Table of band gap and electron affinity for films with (010) faces

Calculated values only: band gap and electron affinity of 12 films with (010) faces, obtained with SIESTA at the AM05 level. The crystal structures were relaxed beforehand with PBE.

```
crystal          crystal structure    film  band gap (eV)  electron affinity (eV)
HfO2(010)                   P2_1/c  10.4 Å           2.27                    1.17
Ba2LaNbO6(010)                C2/m   6.1 Å           2.80                    1.50
NaAlO2(010)                 Pna2_1   3.5 Å           2.74                    2.50
Li2PdO2(010)                  Immm   3.8 Å           1.12                    2.66
Sc2AlIn2N5(010)               Imm2   9.2 Å           1.02                    3.02
Ga3SbAs2(010)                 Imm2  12.5 Å           0.64                    3.86
GaInAsP(010)                Pmc2_1  14.3 Å           0.84                    3.91
Ga3AlAs4(010)                   Cm  10.2 Å           0.89                    4.02
Ga2S3(010)                      Cc   9.8 Å           1.86                    4.07
AlGaIn2N4(010)                  Cm   8.4 Å           0.87                    4.34
AlGa4As5(010)                   Cm   6.1 Å           0.37                    4.61
Al2GaAs2P(010)                Imm2   6.0 Å           0.46                    4.79
```

Between AlGa4As5(010) (0.37 eV) and Ba2LaNbO6(010) (2.80 eV) lies the whole spread of band gap in this table. Crystals with a larger electron affinity mostly have a smaller band gap, though not in every case. Not every pair fits. Ga2S3(010) has 4.07 eV for the electron affinity and Ga3SbAs2(010) has 3.86 eV, but the band gap of Ga2S3(010) (1.86 eV) is larger than that of Ga3SbAs2(010) (0.64 eV).